**Results for crystals of space group Pmm2: Fermi velocity and volume per atom**

Using GPAW 26.7.0 at the PBE level, I obtained the Fermi velocity and volume per atom of 10 crystals of space group Pmm2, as listed below.

| crystal | mean Fermi velocity (×10⁵ m/s) | volume per atom (Å³) |
|---|---|---|
| HfTaSnC | 3.15 | 20.14 |
| TiNbGe2 | 5.17 | 16.68 |
| TiTaGe2 | 5.86 | 16.63 |
| AgPtMo2 | 3.59 | 15.79 |
| HfHClO | 2.56 | 14.51 |
| WMoSiC | 3.76 | 13.01 |
| NiCu2Ru | 2.24 | 12.31 |
| Co2NiPd | 2.74 | 12.19 |
| Co2NiIr | 2.61 | 12.00 |
| Ti2CN | 2.27 | 10.34 |

- Crystals with a larger volume per atom mostly have a higher Fermi velocity as well.
- One counterexample is HfTaSnC compared with TiTaGe2. Its volume per atom is larger (20.14 Å³ versus 16.63 Å³), while its Fermi velocity is lower (3.15 ×10⁵ m/s versus 5.86 ×10⁵ m/s).
- The mean volume per atom is 12.17 Å³ among the 3 crystals that contain nickel and 15.30 Å³ among the others.
- The volume per atom ranges from 10.34 Å³ for Ti2CN up to 20.14 Å³ for HfTaSnC.